## Calculated work function and density of states near the Fermi level for films with (001) faces

Listed below are 13 films with (001) faces with their work function and density of states near the Fermi level, as calculated with optB88-vdW in SIESTA.

```
crystal         crystal structure                     film  work function (eV)  DOS within 0.2 eV of the Fermi level (states/eV per atom)
Pt2Mo(001)                      –  12 Å, Pt at the surface                 5.5                                                       0.90
Pd2Pt4Mo3(001)                  –  12 Å, Pd at the surface                 5.1                                                       0.98
Ni2Pt4Mo3(001)                  –  12 Å, Ni at the surface                 4.9                                                       1.08
Cu2Sb(001)                      –  12 Å, Sb at the surface                 4.7                                                       0.39
Ag2Pt4Mo3(001)                  –  12 Å, Ag at the surface                 4.6                                                       0.80
IrTe2(001)                   C2/m                    9.0 Å                 4.6                                                       0.33
NiSi(001)                    Pnma                   11.2 Å                 4.5                                                       0.40
FeRu(001)                   Fd-3m                    3.7 Å                 4.4                                                       1.45
Ag3Sn(001)                   Pmmn                    5.3 Å                 4.4                                                       0.36
CdAg2(001)                   Immm                    9.0 Å                 4.2                                                       0.27
ScAg2(001)                 I4/mmm                    4.5 Å                 4.1                                                       0.83
TiCoCu(001)                     –   9 Å, Co at the surface                 4.1                                                       0.97
TiCuSi(001)                     –   9 Å, Si at the surface                 3.4                                                       0.74
```

Sorting the crystals by density of states near the Fermi level left their values of work function without any clear pattern. For the 4 crystals that contain molybdenum, the mean work function came to 5.0 eV. The remaining crystals averaged 4.3 eV. The largest work function was calculated for Pt2Mo(001), at 5.5 eV, and the smallest work function for TiCuSi(001), at 3.4 eV.